### Calculated formation energy, density of states near the Fermi level, net spin moment per atom and volume per atom of crystals that contain cobalt

For each of 7 crystals that contain cobalt, the table gives formation energy, density of states near the Fermi level, net spin moment per atom and volume per atom. The values come from calculations with PBE, carried out in SIESTA 5.4.2. PBE tends to overestimate volumes slightly relative to measurement. The densities are then slightly underestimated.

```
crystal,structure,formation energy (eV/atom),DOS within 0.2 eV of the Fermi level (states/eV per atom),net moment per atom (μB),volume per atom (Å³)
CoNiPdPt,Pmmm,-0.0132,1.5,0.879,13.4
In2Co3,R-3m,0.1766,1.2,0.779,15.4
CoPt,WC type,-0.0235,1.0,1.119,13.7
MnCoNiGe,F-43m,-0.1913,0.9,1.252,12.2
CoCu2Ag,P2/m,0.3046,0.9,0.394,13.3
CoCu3,R-3m,0.0792,0.6,0.383,11.7
TiMnCo2,Heusler,-0.2997,0.5,1.244,12.5
```

The table shows a tendency for the density of states near the Fermi level to be higher in crystals whose volume per atom is larger. An exception is In2Co3: its volume per atom is larger than that of CoNiPdPt (15.4 Å³ against 13.4 Å³), but its density of states near the Fermi level is lower (1.2 states/eV per atom against 1.5 states/eV per atom). Of all entries, CoNiPdPt has the highest density of states near the Fermi level, 1.5 states/eV per atom, and TiMnCo2 the lowest density of states near the Fermi level, 0.5 states/eV per atom.